# Computed surface energy, density of states near the Fermi level and work function across films with (110) faces that contain silicon

The table lists the surface energy, density of states near the Fermi level and work function of 12 films with (110) faces that contain silicon, calculated with PBEsol in VASP 6.6.1.

```
crystal        crystal structure    film  surface energy (J/m²)  DOS within 0.2 eV of the Fermi level (states/eV per atom)  work function (eV)
NiPtSi2(110)                P4mm   6.9 Å                    1.0                                                        0.3                5.03
NiPdSi2(110)                Pmm2   4.6 Å                    1.1                                                        0.3                4.92
CoRuSi4(110)                C2/m  10.7 Å                    2.0                                                        0.4                4.82
TaNiSi(110)         half-Heusler   7.9 Å                    2.1                                                        0.4                4.90
NbNiSi(110)         half-Heusler   9.9 Å                    2.0                                                        0.4                4.62
NiSi(110)                   Pnma   5.6 Å                    2.3                                                        0.5                4.76
ZrSi(110)                   Cmcm  10.5 Å                    2.6                                                        0.7                2.79
TiVSi4(110)                 F222   6.1 Å                    2.7                                                        0.8                4.26
CoRuSiGe(110)               P4mm   8.8 Å                    1.5                                                        0.9                4.82
IrRuSiGe(110)               P4mm   4.1 Å                    1.7                                                        0.9                5.08
NbFeCoSi(110)              F-43m   4.1 Å                    2.2                                                        0.9                4.29
Mn3Si(110)                 Fm-3m   7.9 Å                    3.0                                                        1.1                4.82
```

The surface energy is highest for Mn3Si(110) and lowest for NiPtSi2(110). The work function mostly decreases as the surface energy increases, so a higher surface energy usually means a smaller work function. The tendency does not hold for Mn3Si(110) and NbFeCoSi(110). Although Mn3Si(110) has a higher surface energy, 3.0 J/m² compared with 2.2 J/m², its work function of 4.82 eV is larger than the 4.29 eV of NbFeCoSi(110).